Computed formation energy, density of states near the Fermi level and mean nearest-neighbour distance for crystals of space group Cmmm

For 11 crystals of space group Cmmm, the formation energy, density of states near the Fermi level and mean nearest-neighbour distance were computed with r2SCAN in the unnamed code, and the results appear in the table.

```
crystal	formation energy (eV/atom)	DOS within 0.2 eV of the Fermi level (states/eV per atom)	mean nearest-neighbour distance (Å)
NbCo2Mo	0.1229	0.9	2.64
NbW	-0.0401	0.6	2.79
TiTaMo4	-0.1752	0.6	2.71
TiW7	-0.0166	0.5	2.74
Al2CdBi2	0.2997	0.5	2.86
TaWO4	-2.3702	0.5	1.99
NbAl6W	-0.3092	0.3	2.69
Ba2Cu3O5	-1.5942	0.3	2.08
Al3Pt5	-0.9564	0.3	2.60
CuAu3	0.0115	0.3	2.80
Cd2SnPbS4	-0.5932	0.1	2.82
```

- The largest mean nearest-neighbour distance belonged to Al2CdBi2 (2.86 Å), the smallest to TaWO4 (1.99 Å).
- Where the formation energy was higher, the mean nearest-neighbour distance was usually larger too.
- The tendency did not hold for NbCo2Mo and Cd2SnPbS4. Although NbCo2Mo had the higher formation energy, 0.1229 eV/atom against -0.5932 eV/atom, its mean nearest-neighbour distance was smaller (2.64 Å against 2.82 Å).